Maximum zone-centre phonon frequency without LO shift, mean nearest-neighbour distance and density of crystals that contain germanium from calculation

For 14 crystals that contain germanium, the maximum zone-centre phonon frequency without LO shift, mean nearest-neighbour distance and density given in the table were obtained from MACE-MPA-0 calculations performed with MACE. The column of mean atomic masses is derived from the formulas and is not a result of the calculations.

| crystal | structure | max. phonon at Γ, no LO shift (cm⁻¹) | mean atomic mass (u) | mean nearest-neighbour distance (Å) | density (g/cm³) |
|---|---|---|---|---|---|
| Si2GeSnO8 | R3m | 1145 | 31 | 1.650 | 2.482 |
| Si4GeSnN8 | Pm | 971 | 30 | 1.766 | 4.143 |
| Si3Ge2PbC2 | Cm | 662 | 58 | 2.134 | 5.298 |
| ZrHfGe2O6 | P4/mmm | 795 | 51 | 2.197 | 6.011 |
| Be2Ge | antifluorite | 405 | 30 | 2.313 | 3.952 |
| Ni4Pd4Si5Ge3 | Pm | 353 | 64 | 2.367 | 7.543 |
| SiGe3 | P-6m2 | 392 | 61 | 2.436 | 4.497 |
| CoGe2 | fluorite | 216 | 68 | 2.449 | 7.501 |
| Pd3Ru3Si2Ge | P-6 | 356 | 83 | 2.475 | 9.728 |
| PdPt5SiGe2 | Amm2 | 307 | 139 | 2.503 | 15.069 |
| Mn3GaFe3Ge | P4mm | 231 | 59 | 2.559 | 7.931 |
| TiWSi2Ge2 | C2 | 356 | 72 | 2.583 | 8.215 |
| Mo3Si4Ge2 | Fmm2 | 366 | 61 | 2.604 | 7.122 |
| Ag2GePbTe4 | Ama2 | 197 | 126 | 2.738 | 6.531 |

The highest maximum zone-centre phonon frequency without LO shift in the table is found for Si2GeSnO8, at 1145 cm⁻¹, and the lowest for Ag2GePbTe4, at 197 cm⁻¹. The maximum zone-centre phonon frequency without LO shift tends to decrease as the mean nearest-neighbour distance increases, so that crystals whose mean nearest-neighbour distance is larger mostly show a lower maximum zone-centre phonon frequency without LO shift. For Mo3Si4Ge2 and CoGe2 the tendency does not hold. With 2.604 Å, the mean nearest-neighbour distance of Mo3Si4Ge2 is larger than the 2.449 Å of CoGe2, yet its maximum zone-centre phonon frequency without LO shift, 366 cm⁻¹, is higher than 216 cm⁻¹.